**Calculated values of gap between filled and empty levels, outward shift of the neighbours and maximum shift of a host atom for point defects in crystals that contain gallium**

Using PBEsol in VASP 6.6.1, we calculate the gap between filled and empty levels, outward shift of the neighbours and maximum shift of a host atom for each of 10 point defects in crystals that contain gallium. The table shows the values.

| crystal | crystal structure | defect | gap between filled and empty levels (eV) | mean outward shift of neighbours (Å) | max. shift of a host atom (Å) |
|---|---|---|---|---|---|
| Al2GaIn2As5 | R3m | As vacancy (next to 3 Al and 1 In), cell of 29 atoms | 0.00 | −0.25 | 0.944 |
| Ga5Sb2As3 | Cm | Sb vacancy (site 2 of 2), cell of 29 atoms | 0.00 | −0.33 | 0.642 |
| Ga7SbAs2P4 | Cm | Ga vacancy (next to 1 As, 1 P and 2 Sb), cell of 27 atoms | 0.00 | −0.36 | 0.636 |
| Al2Ga2InAs5 | R3m | As vacancy (next to 1 Ga and 3 In), cell of 29 atoms | 0.00 | −0.33 | 0.515 |
| AlGaO3 | Cm | O vacancy (site 6 of 6), cell of 29 atoms | 2.75 | −0.06 | 0.422 |
| Ga3AsP2 | I-4m2 | P vacancy, cell of 29 atoms | 0.00 | −0.23 | 0.375 |
| Y2GaN3 | P3m1 | Y vacancy (site 2 of 2), cell of 23 atoms | 0.09 | 0.18 | 0.212 |
| MgGaInO4 | R3m | In-on-Ga antisite, cell of 28 atoms | 1.96 | 0.13 | 0.133 |
| Al5GaAs6 | Pmm2 | As-on-Al antisite (site 3 of 3), cell of 24 atoms | 0.06 | 0.13 | 0.131 |
| Ga4SbAs2P | Pmm2 | As-on-Sb antisite, cell of 32 atoms | 0.21 | −0.12 | 0.127 |

Averaged over the 7 crystals that contain arsenic, the gap between filled and empty levels is 0.04 eV, against 1.60 eV for the remaining crystals. As a tendency, the table pairs a larger gap between filled and empty levels with a larger outward shift of the neighbours. The tendency does not hold for the O vacancy in AlGaO3 and the Y vacancy in Y2GaN3. Although the O vacancy in AlGaO3 has the larger gap between filled and empty levels of the two, 2.75 eV against 0.09 eV, its outward shift of the neighbours of −0.06 Å is smaller than the 0.18 Å of the Y vacancy in Y2GaN3.